### Calculated defect formation energy and outward shift of the neighbours of zirconium vacancies in crystals that contain selenium

Calculations with PBE+D3(BJ) in the unnamed plane-wave code yielded the defect formation energy and outward shift of the neighbours of 9 zirconium vacancies in crystals that contain selenium, which are listed below.

| crystal | crystal structure | defect | defect formation energy (eV) | mean outward shift of neighbours (Å) |
|---|---|---|---|---|
| Zr2Hf3Se10 | P-3m1 | Zr vacancy, cell of 44 atoms | 7.453 | -0.137 |
| Zr3TiSe7S | P3m1 | Zr vacancy (site 2 of 3), cell of 35 atoms | 7.325 | -0.095 |
| ZrSe3 | P2_1/m | Zr vacancy, cell of 31 atoms | 2.318 | -0.015 |
| ZrHf2Te3Se3 | P3m1 | Zr vacancy, cell of 35 atoms | 4.940 | 0.061 |
| Zr2Sn2Se5S3 | Cm | Zr vacancy (next to 2 S and 4 Se), cell of 23 atoms | 6.679 | -0.164 |
| ZrSe2 | CdI2 type | Zr vacancy, cell of 23 atoms | 6.661 | 0.018 |
| ZrTiSe2S2 | P3m1 | Zr vacancy, cell of 23 atoms | 6.451 | 0.126 |
| Zr3Se4S2 | P-3m1 | Zr vacancy (next to 6 Se), cell of 35 atoms | 7.120 | -0.103 |
| ZrSnSe4 | C2/m | Zr vacancy, cell of 35 atoms | 7.060 | -0.134 |

The highest defect formation energy in the table is that of the Zr vacancy in Zr2Hf3Se10, at 7.453 eV, whereas the Zr vacancy in ZrSe3, at 2.318 eV, has the lowest. Crystals with a higher defect formation energy tend to have a smaller outward shift of the neighbours.

One departure from the trend involves the Zr vacancy in Zr3TiSe7S and the Zr vacancy in Zr2Sn2Se5S3: the Zr vacancy in Zr3TiSe7S has the higher defect formation energy of the two (7.325 eV versus 6.679 eV) but the larger outward shift of the neighbours (-0.095 Å versus -0.164 Å). A further exception is found for the Zr vacancy in ZrTiSe2S2 and the Zr vacancy in ZrSe3. Although the Zr vacancy in ZrTiSe2S2 has the higher defect formation energy (6.451 eV against 2.318 eV), its outward shift of the neighbours is larger than that of the Zr vacancy in ZrSe3 (0.126 Å against -0.015 Å). A similar defect formation energy does not imply a similar outward shift of the neighbours, as the Zr vacancy in Zr2Sn2Se5S3 (6.679 eV, -0.164 Å) and the Zr vacancy in ZrSe2 (6.661 eV, 0.018 Å) show.

Only neutral defects are treated, and their energies are referenced to the pure elements, with which atoms are exchanged.